Below are the maximum shift of a host atom and outward shift of the neighbours of 17 point defects in crystals that contain aluminium, all calculated in UPET at the PET-OMat-S level.

```
crystal      crystal structure                                                                   defect  max. shift of a host atom (Å)  mean outward shift of neighbours (Å)
Al3Ga2Sb4As                R3m                               Sb vacancy (site 2 of 4), cell of 29 atoms                          0.858                                 −0.20
Al2GaSb2As                  Pm                     As vacancy (next to 2 Al and 2 Ga), cell of 23 atoms                          0.680                                 −0.18
Al6Sb3AsP2                Pmm2                               Sb vacancy (site 3 of 3), cell of 47 atoms                          0.670                                 −0.27
AlGaAsN                   P3m1                               N vacancy (next to 1 Al), cell of 35 atoms                          0.519                                 −0.52
Al2GaBAs4                   Cm                               Al vacancy (site 1 of 2), cell of 31 atoms                          0.507                                 −0.08
Al2GaAs3                  P3m1                              As vacancy (next to 4 Al), cell of 23 atoms                          0.333                                 −0.15
Al3Ga2As3P2                 Cm                               As vacancy (site 2 of 3), cell of 29 atoms                          0.330                                 −0.17
Al3Ga2SbAs4                R3m                               As vacancy (site 2 of 4), cell of 29 atoms                          0.307                                 −0.19
ZnAl6SnN8                   Pm                                N vacancy (site 4 of 6), cell of 31 atoms                          0.274                                  0.03
YAl2N3                   P-3m1                                       N-on-Al antisite, cell of 24 atoms                          0.223                                 −0.02
InAlN2                  Pmc2_1                                      Al-on-In antisite, cell of 32 atoms                          0.218                                 −0.21
Al5GaN6                     Cm                               Al vacancy (site 4 of 5), cell of 35 atoms                          0.195                                  0.18
AlGaInN3                    Cm                        In-on-Ga antisite (site 1 of 2), cell of 36 atoms                          0.158                                  0.15
Al6Cu3Pt                  P3m1                        Al-on-Cu antisite (site 2 of 3), cell of 30 atoms                          0.157                                  0.05
Al3Pd2                    C2/m  Pd vacancy, −1.5% biaxial strain in the (11-20) plane, cell of 29 atoms                          0.132                                 −0.04
AlGaAsP                   Pmm2                                      Ga-on-As antisite, cell of 32 atoms                          0.125                                  0.03
YAl3                  P6_3/mmc                                             Al vacancy, cell of 23 atoms                          0.039                                 −0.01
```

- The maximum shift of a host atom mostly falls as the outward shift of the neighbours rises: a larger outward shift of the neighbours tends to come with a smaller maximum shift of a host atom.
- Compare the Al vacancy in Al2GaBAs4 and the Al-on-In antisite in InAlN2: the outward shift of the neighbours is −0.08 Å against −0.21 Å, so larger for the Al vacancy in Al2GaBAs4, but the maximum shift of a host atom of the Al vacancy in Al2GaBAs4, 0.507 Å, is larger than the 0.218 Å of the Al-on-In antisite in InAlN2.
- The same holds for the Al vacancy in Al5GaN6 relative to the Al vacancy in YAl3: with 0.18 Å against −0.01 Å, the Al vacancy in Al5GaN6 has the larger outward shift of the neighbours, and its maximum shift of a host atom is nevertheless larger, at 0.195 Å against 0.039 Å.